**Table of maximum zone-centre phonon frequency without LO shift and elastic constant C12 for crystals of two elements**

The table below lists maximum zone-centre phonon frequency without LO shift and elastic constant C12 for 16 crystals of two elements, calculated with r2SCAN in the unnamed plane-wave code.

```
crystal    structure  max. phonon at Γ, no LO shift (cm⁻¹)  C12 (GPa)
SiO2          P3_221                               1163.59       8.86
Nb3Al5        P4/mmm                                335.34     154.02
LiAu       CsCl type                                330.25      64.17
LaAl2    cubic Laves                                313.52      32.15
TaW3        P4_2/mmc                                248.77     157.21
TaGe     zinc blende                                244.38      89.88
AgMo3     Cu3Au type                                236.63     208.36
AgMo3          Pm-3n                                228.59     146.83
TaRh3     Cu3Au type                                228.09     206.62
ZrAg          P4/nmm                                211.58      92.22
ZrRu       CsCl type                                187.29     107.43
YCd3           Fm-3m                                157.12      56.14
InAg3     Cu3Au type                                147.25      84.50
CdTe     zinc blende                                136.11      34.71
ThAs       CsCl type                                132.57      69.16
LuAu       CsCl type                                 87.47      80.50
```

At the top of the maximum zone-centre phonon frequency without LO shift range is SiO2 with 1163.59 cm⁻¹. At the bottom is LuAu with 87.47 cm⁻¹. In this table, maximum zone-centre phonon frequency without LO shift and elastic constant C12 show no clear relation. Nb3Al5 (maximum zone-centre phonon frequency without LO shift 335.34 cm⁻¹, elastic constant C12 154.02 GPa) and LiAu (maximum zone-centre phonon frequency without LO shift 330.25 cm⁻¹, elastic constant C12 64.17 GPa) match closely in maximum zone-centre phonon frequency without LO shift but not in elastic constant C12.